Below are surface energy and mean nearest-neighbour distance of 11 films with (11-20) faces. All values come from PET-OMat-S calculations in UPET.

| crystal | crystal structure | film | surface energy (J/m²) | mean nearest-neighbour distance (Å) |
|---|---|---|---|---|
| CaMn2P2(11-20) | P-3m1 | 3.7 Å | 1.089 | 2.3898 |
| Al2AsP(11-20) | R3m | 11.8 Å | 0.766 | 2.3851 |
| Zn4CdSe5(11-20) | R3m | 6.1 Å | 0.299 | 2.4564 |
| MnCdS2(11-20) | R3m | 6.1 Å | 0.429 | 2.3981 |
| LaGaO3(11-20) | R-3c | 5.6 Å | 0.754 | 2.0226 |
| Ti3NbN4(11-20) | R-3m | 4.5 Å | 2.529 | 2.0699 |
| AlInP2(11-20) | R3m | 4.0 Å | 0.556 | 2.3683 |
| ZrHfNi2Sn2(11-20) | R3m | 8.5 Å | 1.776 | 2.5606 |
| WN(11-20) | WC type | 8.6 Å | 1.748 | 2.1401 |
| NiRu(11-20) | R-3m | 9.2 Å | 2.457 | 2.4995 |
| Hf2PN(11-20) | R-3m | 5.1 Å | 1.624 | 2.3148 |

The largest mean nearest-neighbour distance is found for ZrHfNi2Sn2(11-20) and the smallest mean nearest-neighbour distance for LaGaO3(11-20), at 2.5606 Å and 2.0226 Å. The surface energy and the mean nearest-neighbour distance show no clear relation in this table.